# Calculated maximum atomic spin moments of crystals that contain ruthenium

The following table lists 8 crystals that contain ruthenium together with their maximum atomic spin moments, values that were obtained from PBE calculations carried out in CP2K. Before these calculations were carried out, the crystal structures had been relaxed with a different method, PBEsol. Whereas the other quantities were calculated, the mean atomic mass is obtained directly from the formula of each crystal.

| crystal | structure | max. spin moment of an atom (μB) | mean atomic mass (u) |
|---|---|---|---|
| Sr2HfRuO6 | C2/m | 1.451 | 55.1 |
| AlCoRu | I4mm | 1.412 | 62.3 |
| HfRuPb2O6 | Fm-3m | 1.398 | 79.0 |
| CoRuSiGe | Pmn2_1 | 0.578 | 65.2 |
| TaRu2W | Heusler | 0.313 | 141.7 |
| Sr2CaRu3O9 | P4/mmm | 0.000 | 44.2 |
| CoRu | Cmmm | 0.000 | 80.0 |
| BaRu2PbO6 | I-42m | 0.000 | 64.3 |

For the crystals considered here, knowing the maximum atomic spin moment says little about the mean atomic mass, as no consistent relation between them can be seen.